## Calculated mean nearest-neighbour distance, formation energy, minimum optical phonon frequency and shear modulus for crystals that contain iridium

Below you find the mean nearest-neighbour distance, formation energy, minimum optical phonon frequency and shear modulus of 10 crystals that contain iridium. None of these values were measured. They were calculated with MACE-MPA-0 in MACE 0.3.16.

| crystal | structure | mean nearest-neighbour distance (Å) | formation energy (eV/atom) | min. optical phonon at Γ (cm⁻¹) | shear modulus (GPa) |
|---|---|---|---|---|---|
| RhIrO4 | Cmmm | 1.9799 | -0.95 | 114.89 | 73.4 |
| RhIr3O8 | Cmmm | 1.9810 | -0.95 | 122.64 | 77.0 |
| Al4CoCu2Ir | Cmm2 | 2.5217 | -0.53 | 104.44 | 90.2 |
| Ni3IrSi3Ge | Pm | 2.3410 | -0.50 | 101.24 | 73.1 |
| Ni7IrSi6Ge2 | Pm | 2.3154 | -0.47 | 81.18 | 69.8 |
| MnIrS4 | P2_1/c | 2.2675 | -0.45 | 124.47 | 104.0 |
| Al7Cu4Ir | Pmmm | 2.5335 | -0.20 | -82.88 | 51.8 |
| Nb4Cu3Ir | P4/mmm | 2.7843 | -0.09 | 75.02 | 49.0 |
| FeIr7 | Fm-3m | 2.7209 | -0.03 | 88.56 | 214.0 |
| Rb4AuIrC4 | P-3m1 | 2.1811 | 0.03 | 35.47 | 15.7 |

Which crystal has the highest shear modulus? The answer is FeIr7, with 214.0 GPa. The lowest shear modulus is found for Rb4AuIrC4, with 15.7 GPa. Now compare the shear modulus with the minimum optical phonon frequency. Crystals with a higher shear modulus mostly have a higher minimum optical phonon frequency as well. This is a tendency, not a strict rule. Take FeIr7 and RhIrO4 as a counterexample. Their shear modulus values are 214.0 GPa and 73.4 GPa. Their minimum optical phonon frequency values are 88.56 cm⁻¹ and 114.89 cm⁻¹. So FeIr7 has the higher shear modulus, but its minimum optical phonon frequency is lower.

Here is a simple rule for reading this table. Each negative frequency is really an imaginary one. Imaginary frequencies tell us that the structure is unstable in this form.